**Maximum atomic spin moment and volume per atom of crystals that contain phosphorus**

The table holds maximum atomic spin moment and volume per atom for 15 crystals that contain phosphorus. The values come from PBE calculations run in VASP. Mean atomic mass comes from the formula alone, not from the calculations.

| crystal | mean atomic mass (u) | max. spin moment of an atom (μB) | volume per atom (Å³) |
|---|---|---|---|
| Mn8Ni6P7 (P-6) | 48.02 | 3.7 | 11.86 |
| Mn2PBr (R3m) | 55.19 | 4.2 | 25.44 |
| YCoP (P6_3/mmc) | 59.60 | 0.2 | 16.94 |
| Y2Co3P4 (Ibam) | 53.17 | 0.5 | 15.13 |
| Cr13CoP6 (P3m1) | 46.04 | 0.0 | 11.61 |
| Ga2Ni5P (Pbam) | 57.99 | 0.0 | 11.65 |
| LiFeP2O7 (P2_1) | 21.52 | 4.1 | 12.30 |
| KNi2P4 (Fddd) | 40.05 | 0.0 | 17.06 |
| Ba2ZnCoP3 (C2/m) | 70.27 | 0.0 | 23.18 |
| ScFe3Ru3P4 (P-6m2) | 58.15 | 0.8 | 12.82 |
| Ta5Fe4P4 (I4/m) | 96.31 | 0.6 | 13.25 |
| Mn2Au2P (Cccm) | 106.96 | 3.5 | 16.57 |
| Na8MnP4 (Fd-3m) | 27.90 | 2.5 | 22.93 |
| Co2Ir2P (Ccc2) | 106.66 | 1.4 | 12.93 |
| Cr2Pt3P2 (C2/c) | 107.31 | 2.5 | 15.28 |

Mean maximum atomic spin moment: 3.5 μB for the 4 crystals that contain manganese, 0.9 μB for the rest. Knowing the maximum atomic spin moment of a crystal in this table says little about its volume per atom.